**Computed electron affinity and ionisation energy for a set of films that contain oxygen**

The table below collects the electron affinity and ionisation energy for 9 films that contain oxygen. Every value comes from a PBEsol+D3 calculation carried out in SIESTA 5.4.2. The geometries come from an earlier relaxation with PBEsol and were kept as they were for the present calculations.

| crystal | crystal structure | film | electron affinity (eV) | ionisation energy (eV) |
|---|---|---|---|---|
| SiGeO4(001) | P2_1/c | 9.4 Å | 4.6 | 7.07 |
| CdSe2O5(001) | C2/c | 13.1 Å | 3.6 | 6.56 |
| ZnGeO3(11-20) | R3c | 5.0 Å | 5.2 | 6.45 |
| MgZnO2(10-10) | R-3m | 4.3 Å | 2.8 | 3.86 |
| SiO2(0001) | P3_221 | 12.7 Å | 4.6 | 8.45 |
| Na2ZnSnO4(010) | C2/m | 4.7 Å | 3.7 | 3.86 |
| La2SO2(11-20) | P-3m1 | 6.0 Å | 1.5 | 3.79 |
| GaBiO3(11-20) | R3c | 11.0 Å | 4.1 | 6.42 |
| LiAlO2(001) | P4_12_12 | 4.7 Å | 2.6 | 6.16 |

In general, the electron affinity follows the ionisation energy: where the ionisation energy is higher, the electron affinity is usually larger too. Set against GaBiO3(11-20), CdSe2O5(001) breaks the pattern: with 6.56 eV its ionisation energy is higher than the 6.42 eV of GaBiO3(11-20), but with 3.6 eV its electron affinity is smaller than the 4.1 eV of GaBiO3(11-20). Among the crystals listed, the highest ionisation energy belongs to SiO2(0001) (8.45 eV) and the lowest ionisation energy to La2SO2(11-20) (3.79 eV).